### Volume per atom, static permittivity and electronic permittivity in crystals that contain magnesium

The table below lists the volume per atom, static permittivity and electronic permittivity of 9 crystals that contain magnesium, all of which I calculated with r2SCAN+D3(BJ) in the unnamed plane-wave code.

```
crystal     structure  volume per atom (Å³)  static relative permittivity  electronic relative permittivity
MgSe        rock salt                 20.06                          15.7                              5.76
MgTiZnSnO6         R3                 10.74                          16.5                              4.40
CaMgSn2O6          R3                 12.11                          10.1                              3.61
MgGeO3           Cmcm                  9.00                          18.7                              3.63
Mg2AlAgS4       I-42m                 21.62                           6.8                              4.46
MgHfO3            R-3                 11.35                          13.6                              3.71
MgZnCd2Te4        I-4                 32.49                           9.5                              6.80
Mg2ZnCdTe4         Pm                 32.23                           8.6                              6.09
MgSnO3            R-3                 11.17                           9.8                              3.56
```

I find the largest volume per atom for MgZnCd2Te4 and the smallest for MgGeO3, at 32.49 Å³ and 9.00 Å³ respectively. I see a general tendency for the volume per atom to be smaller in crystals whose static permittivity is higher.

The volume per atom of MgSe is larger than that of MgSnO3 (20.06 Å³ against 11.17 Å³), even though MgSe has the higher static permittivity (15.7 against 9.8). Averaged over the 5 crystals that contain oxygen, the volume per atom comes to 10.87 Å³, against 26.60 Å³ for the rest.